# Computed elastic constant C11, minimum optical phonon frequency and shear modulus for a set of crystals that contain iodine

For 11 crystals that contain iodine, the elastic constant C11, minimum optical phonon frequency and shear modulus were calculated with MACE-MPA-0+D3(BJ) in MACE and are given in the table.

```
crystal	structure	C11 (GPa)	min. optical phonon at Γ (cm⁻¹)	shear modulus (GPa)
Cs2RbI3	I4/mmm	16.7	13.7	4.65
AgIO4	I-42m	40.2	59.8	5.07
BiSbI6	P312	19.9	32.4	5.35
RbPbI3	cubic perovskite	40.8	-36.7	6.41
LaYGeI2	R3m	59.2	53.0	15.35
Zn2PI	P3m1	85.7	29.2	9.56
BiSbI6	R3	20.2	35.3	6.56
Bi2IBrO2	P4mm	114.9	48.7	22.93
BiSbI3Cl3	P3	19.8	40.7	3.88
Li4I3Cl	P3m1	30.2	22.0	6.10
SbAsI3Cl3	P3	13.6	38.6	4.29
```

In this table, elastic constant C11 and minimum optical phonon frequency show no clear relation. The elastic constant C11 hardly separates AgIO4 (40.2 GPa) from RbPbI3 (40.8 GPa). Their minimum optical phonon frequency does: 59.8 cm⁻¹ against −36.7 cm⁻¹. The highest minimum optical phonon frequency in the table belongs to AgIO4 (59.8 cm⁻¹), the lowest to RbPbI3 (−36.7 cm⁻¹). The table reports imaginary phonon frequencies as negative values. If one occurs, the structure is not stable in the form considered.